### Densities of states near the Fermi level for a set of crystals that contain zinc

For 8 crystals that contain zinc, the densities of states near the Fermi level were calculated with PBE+D3(BJ). The calculations were run in VASP 6.6.1, and the results are collected in the table below. The crystal structures had been relaxed with PBE before these calculations. The mean atomic mass requires no calculation of the crystal. It is fixed by the composition.

```
crystal   structure  DOS within 0.2 eV of the Fermi level (states/eV per atom)  mean atomic mass (u)
ZnHgBiBr       P3m1                                                      0.197                   139
Zn5Ge           R32                                                      0.222                    67
ZnAg6Si        Pmm2                                                      0.253                    93
Mg2ZnAg     Heusler                                                      0.285                    55
LiZn          Fd-3m                                                      0.316                    36
Zn4SbAs        P4mm                                                      0.351                    76
ZnIn2        I4/mcm                                                      0.393                    98
ZnCdSi        P-6m2                                                      0.399                    69
```

The density of states near the Fermi level ranges from 0.197 states/eV per atom for ZnHgBiBr to 0.399 states/eV per atom for ZnCdSi. No clear trend connects the density of states near the Fermi level with the mean atomic mass here.